# Overview of crystals of the Cu3Au type with calculated density of states near the Fermi level, density and lattice parameter a

We calculate the density of states near the Fermi level, density and lattice parameter a of 12 crystals of the Cu3Au type with OFR2, using VASP, and collect the values in the table below.

```
crystal  DOS within 0.2 eV of the Fermi level (states/eV per atom)  density (g/cm³)  a (Å)
Pt3Ru                                                        1.492           19.415  3.886
VAu3                                                         0.842           15.940  4.059
Pd3Ru                                                        1.519           12.221  3.851
Fe3Pt                                                        1.075           11.939  3.695
VRh3                                                         0.573           11.218  3.762
VRu3                                                         1.158           11.011  3.766
Ni3Ru                                                        1.754           10.299  3.549
Ni3Sn                                                        0.685            9.832  3.678
Fe3Sn                                                        0.656            8.898  3.766
Ni3Si                                                        0.559            8.188  3.459
Zn3Sn                                                        0.360            7.551  4.106
TiAl3                                                        0.575            3.488  3.943
```

Zn3Sn has the largest lattice parameter a in the table, at 4.106 Å, and Ni3Si the smallest, at 3.459 Å. Sorting by density of states near the Fermi level leaves the lattice parameter a without a recognizable pattern. Averaged over the 3 crystals that contain nickel, the lattice parameter a is 3.562 Å, compared with 3.870 Å for the rest. Replacing one element by the next heavier one in its group raises the lattice parameter a at each step: Ni3Ru 3.549 Å, Pd3Ru 3.851 Å, Pt3Ru 3.886 Å.